**Calculated layer spacing, electron affinity, effective hole mass and effective electron mass of sheets that contain selenium**

This table gives 7 sheets that contain selenium and their layer spacing, electron affinity, effective hole mass and effective electron mass. All values come from rev-vdW-DF2 calculations run in VASP 6.6.1.

| crystal | form | layer spacing (Å) | electron affinity (eV) | hole mass (mₑ) | electron mass (mₑ) |
|---|---|---|---|---|---|
| Sn2TeSe | 2 layers | 6.06 | 3.77 | 0.088 | 0.1 |
| GaSe | 4 layers | 8.05 | 4.43 | 2.303 | 0.1 |
| Sb2Se3 | 2 layers | 6.05 | 4.48 | 0.727 | 0.2 |
| SnSe2 | 4 layers | 6.08 | 5.57 | 1.189 | 0.3 |
| HfSeS | 3 layers | 6.05 | 5.43 | 0.185 | 0.3 |
| WSe2 | 3 layers | 6.56 | 3.99 | 0.989 | 0.5 |
| Ge2SeS | 4 layers | 5.39 | 3.80 | 0.411 | 1.8 |

- The layer spacing and the effective hole mass tend to rise together. A larger layer spacing usually goes with a larger effective hole mass.
- Compare Sn2TeSe and Ge2SeS. The layer spacing is 6.06 Å for Sn2TeSe and 5.39 Å for Ge2SeS. The effective hole mass is 0.088 mₑ for Sn2TeSe and 0.411 mₑ for Ge2SeS. So Sn2TeSe has the larger layer spacing but the smaller effective hole mass.
- Sn2TeSe and SnSe2 show how the effective hole mass can differ at a similar layer spacing. The layer spacing is 6.06 Å and 6.08 Å. The effective hole mass is 0.088 mₑ and 1.189 mₑ.